### Young's modulus and mean nearest-neighbour distance for a set of crystals that contain carbon

Table contents: Young's modulus and mean nearest-neighbour distance of 14 crystals that contain carbon, from PET-OMat-S calculations performed with UPET.

| crystal | Young's modulus (GPa) | mean nearest-neighbour distance (Å) |
|---|---|---|
| Rb3AgAu2C6N6 (P-1) | 9 | 1.63 |
| Si2Ge3Sn2C (Amm2) | 72 | 2.27 |
| SrScC4 (C2/m) | 89 | 1.69 |
| GeSn2C (I2_12_12_1) | 99 | 2.28 |
| ZrCrSiC (R3m) | 115 | 2.22 |
| Ti3NbC4 (P-43m) | 140 | 2.06 |
| Ti3WCN (Imm2) | 191 | 2.06 |
| NbCr2Al2MoC2 (P3m1) | 262 | 2.20 |
| Ti2MoSiC2 (P-6m2) | 311 | 2.21 |
| HfNb2CrC4 (R3m) | 382 | 2.20 |
| Zr3Hf2C5 (R-3m) | 391 | 2.34 |
| Zr2Nb2CrC5 (R-3m) | 402 | 2.24 |
| Ta2WCN2 (Pm) | 413 | 2.09 |
| W2MoC3 (P-6m2) | 616 | 2.21 |

Among the listed crystals, Young's modulus is highest for W2MoC3 (616 GPa) and lowest for Rb3AgAu2C6N6 (9 GPa). Within this table, mean nearest-neighbour distance does not follow Young's modulus in any evident way. For the subset of 3 crystals that contain tungsten, the mean Young's modulus is 407 GPa. For the remaining crystals it is 207 GPa.